# The density of states near the Fermi level and work function of films with (100) faces

The table below lists the density of states near the Fermi level and work function of 14 films with (100) faces, calculated with PBE in Quantum ESPRESSO 7.5. The geometries entering these calculations come from a prior relaxation with PBEsol.

| crystal | crystal structure | film | DOS within 0.2 eV of the Fermi level (states/eV per atom) | work function (eV) |
|---|---|---|---|---|
| CrO2(100) | – | 9 Å, O at the surface | 0.36 | 5.98 |
| NiSi(100) | Pnma | 10.3 Å | 0.39 | 4.83 |
| Zr2SiGe(100) | Pmn2_1 | 11.5 Å | 0.45 | 3.51 |
| Li2InAu(100) | – | 7 Å, Li at the surface | 0.49 | 3.49 |
| Zr3Ta5Al2N5(100) | – | 8 Å, Al at the surface | 0.50 | 4.27 |
| NaMnP(100) | P4/nmm | 11.1 Å | 0.56 | 3.23 |
| Ir5Se2O8(100) | – | 11 Å, Se at the surface | 0.68 | 4.93 |
| TiMoSi2(100) | Pmn2_1 | 7.9 Å | 0.72 | 4.28 |
| NaYBi(100) | I4/mmm | 9.6 Å | 0.79 | 3.25 |
| IrO2(100) | – | 11 Å, O at the surface | 0.79 | 6.03 |
| FeCoPt(100) | Imm2 | 6.6 Å | 1.02 | 4.51 |
| TiTaCo2Si2(100) | Pmn2_1 | 7.3 Å | 1.07 | 4.54 |
| Co3Cu(100) | I4/mmm | 7.0 Å | 1.13 | 4.70 |
| NbW(100) | Cmmm | 9.6 Å | 1.24 | 3.87 |

The work function does not appear to follow the density of states near the Fermi level in any clear way across this table. The density of states near the Fermi level is highest for NbW(100), where it reaches 1.24 states/eV per atom, and lowest for CrO2(100), where it comes to 0.36 states/eV per atom.